The table below lists 9 films that contain palladium. For each crystal it gives the density of states near the Fermi level and mean nearest-neighbour distance. All values were calculated with PBEsol in the unnamed code.

| crystal | crystal structure | film | DOS within 0.2 eV of the Fermi level (states/eV per atom) | mean nearest-neighbour distance (Å) |
|---|---|---|---|---|
| NiPdSiGe(010) | P2_1/m | 3.4 Å | 0.47 | 2.2534 |
| Pd3P(010) | Pnma | 3.7 Å | 0.77 | 2.2866 |
| Ni5Pd(100) | – | 8 Å, Ni at the surface | 1.71 | 2.3902 |
| Pd5PtSi3(010) | Amm2 | 16.7 Å | 0.22 | 2.4165 |
| Co4Pd3(100) | C2/m | 10.4 Å | 1.07 | 2.4601 |
| NiPd2RuGe2(001) | P-4m2 | 12.8 Å | 0.90 | 2.4675 |
| PdRu3(111) | Cu3Au type | 17.5 Å | 1.23 | 2.6278 |
| SrPdAs(11-20) | P6_3/mmc | 6.4 Å | 1.16 | 2.6644 |
| La3InCu6Pd2(110) | – | 7 Å, Pd at the surface | 0.47 | 2.7182 |

Which crystal has the highest density of states near the Fermi level? The answer is Ni5Pd(100), with 1.71 states/eV per atom. The lowest density of states near the Fermi level is found for Pd5PtSi3(010), with 0.22 states/eV per atom. The mean nearest-neighbour distance and the density of states near the Fermi level do not follow each other in any clear way. Knowing one does not tell you the other in this table.